Table of distance to the site's neighbours and substitution energy for point defects in crystals that contain aluminium

Below are distance to the site's neighbours and substitution energy for 17 point defects in crystals that contain aluminium. Every value is a calculated result. The calculations used PBE and were run in GPAW.

| crystal | crystal structure | defect | mean distance to neighbours (Å) | substitution energy (eV) |
|---|---|---|---|---|
| SrAl4 | I4/mmm | Ca-doped, cell of 25 atoms | 3.484 | 0.209 |
| ScAl2P3 | P-6m2 | C-doped, cell of 24 atoms | 2.250 | 2.622 |
| Cr2Al | I4/mmm | Sn-doped, cell of 27 atoms | 2.791 | 1.124 |
| AlP | zinc blende | S-doped, cell of 54 atoms | 2.458 | 0.278 |
| Al | fcc | Ga-doped, cell of 27 atoms | 2.874 | 0.120 |
| Al2In3As3P2 | R3m | Ge-doped, cell of 30 atoms | 2.479 | 1.090 |
| Nb2AlC | P6_3/mmc | Zn-doped, cell of 32 atoms | 2.995 | 0.665 |
| Al2B3P5 | R3m | Ti-doped, cell of 30 atoms | 2.330 | 0.239 |
| Al5CuWMo | P4/mmm | Pd-doped, cell of 32 atoms | 2.743 | 0.124 |
| AlIn | R-3m | Zn-doped, cell of 32 atoms | 3.038 | -0.142 |
| AlFe | CsCl type | Si-doped, cell of 32 atoms | 2.397 | -0.616 |
| AlInAs2 | P-4m2 | Pb-doped, +3% biaxial strain in the (001) plane, cell of 32 atoms | 2.830 | 1.399 |
| Al3BiO6 | R3 | Sn-doped, cell of 40 atoms | 2.300 | 0.038 |
| MgAlAg2 | Heusler | Pd-doped, cell of 32 atoms | 2.749 | -1.472 |
| TiAl6W | C2/m | Ge-doped, cell of 24 atoms | 2.815 | 0.786 |
| Al5AuW2 | P4/mmm | Li-doped, cell of 32 atoms | 2.729 | -0.462 |
| AlCuS2 | I-42d | Si-doped, cell of 32 atoms | 2.333 | 2.871 |

The distance to the site's neighbours ranges from 2.250 Å for C-doped ScAl2P3 to 3.484 Å for Ca-doped SrAl4. The distance to the site's neighbours does not follow the substitution energy in any clear way here. Consider the 4 crystals that contain phosphorus. Their distance to the site's neighbours averages 2.379 Å. The remaining crystals average 2.775 Å. The defects are neutral. Their energies refer to atoms exchanged with the pure elements.